Table of minimum optical phonon frequency and maximum zone-centre phonon frequency without LO shift for crystals of space group Pnma

This table covers 10 crystals of space group Pnma. Its columns give the minimum optical phonon frequency and maximum zone-centre phonon frequency without LO shift. The numbers come from r2SCAN calculations run in the unnamed plane-wave code. One column is different from the others. The mean atomic mass comes from the formula, not from the calculations.

| crystal | min. optical phonon at Γ (cm⁻¹) | mean atomic mass (u) | max. phonon at Γ, no LO shift (cm⁻¹) |
|---|---|---|---|
| PbF2 | 23.9 | 81.7 | 356.53 |
| Sc2Se3 | 59.1 | 65.4 | 274.37 |
| MgH2 | 127.8 | 8.8 | 1296.04 |
| Y3NbO7 | 30.2 | 42.9 | 899.93 |
| PtSi | −28.6 | 111.6 | 411.07 |
| SrCaSi | 73.0 | 51.9 | 245.49 |
| CuPS | 57.4 | 42.2 | 476.88 |
| Lu3NbO7 | 37.3 | 66.3 | 916.11 |
| Ca2Si | 93.7 | 36.1 | 269.47 |
| NiGe | 104.5 | 65.7 | 279.21 |

A pattern appears when we sort by minimum optical phonon frequency. As the minimum optical phonon frequency becomes higher, the mean atomic mass mostly becomes lower. Some crystals may break the pattern. Take NiGe and CuPS as a counterexample. Their minimum optical phonon frequency values are 104.5 cm⁻¹ and 57.4 cm⁻¹. Their mean atomic mass values are 65.7 u and 42.2 u. So NiGe has the higher minimum optical phonon frequency, but its mean atomic mass is higher. The same kind of exception appears with Sc2Se3 and Y3NbO7. With 59.1 cm⁻¹, Sc2Se3 has the higher minimum optical phonon frequency of the two, since Y3NbO7 has 30.2 cm⁻¹. Its mean atomic mass, however, is higher. It is 65.4 u for Sc2Se3 and 42.9 u for Y3NbO7. Which crystal has the highest minimum optical phonon frequency? The answer is MgH2, with 127.8 cm⁻¹. The lowest minimum optical phonon frequency is found for PtSi, with −28.6 cm⁻¹.

Here is a simple rule for reading this table. Each negative frequency is really an imaginary one. Imaginary frequencies tell us that the structure is unstable in this form.